Computed minimum direct gaps for crystals with the cubic perovskite structure

Calculations with HSE06@PBE in GPAW 26.7.0 gave the minimum direct gaps of 10 crystals with the cubic perovskite structure, which are listed in the table. Structure relaxation had been done earlier with r2SCAN. Mean atomic masses were taken from the chemical formulas, not from the calculations.

```
crystal  minimum direct gap (eV)  mean atomic mass (u)
CsCdF3                      6.63                  60.5
KMgF3                       9.86                  24.1
SrZrO3                      5.57                  45.4
CaHfO3                      5.89                  53.3
KNbO3                       4.04                  36.0
CsPbF3                      3.75                  79.4
CsSrCl3                     6.52                  65.4
CsCdCl3                     3.61                  70.3
CsCdBr3                     2.21                  97.0
HfSnO3                      2.73                  69.0
```

KMgF3 had the largest minimum direct gap, at 9.86 eV, and CsCdBr3 the smallest, at 2.21 eV. The minimum direct gap mostly fell as the mean atomic mass rose across the table. CsCdF3 and KNbO3 went against this tendency. CsCdF3 had the higher mean atomic mass (60.5 u against 36.0 u), yet its minimum direct gap (6.63 eV) was larger than that of KNbO3 (4.04 eV). Likewise, CsPbF3 showed the higher mean atomic mass (79.4 u, compared with 69.0 u for HfSnO3), while its minimum direct gap was larger (3.75 eV, compared with 2.73 eV). Down one group of the periodic table, the minimum direct gap fell steadily: CsCdF3 6.63 eV, CsCdCl3 3.61 eV, CsCdBr3 2.21 eV. Averaged over the 3 crystals that contain fluorine, the minimum direct gap was 6.75 eV, against 4.37 eV for the rest.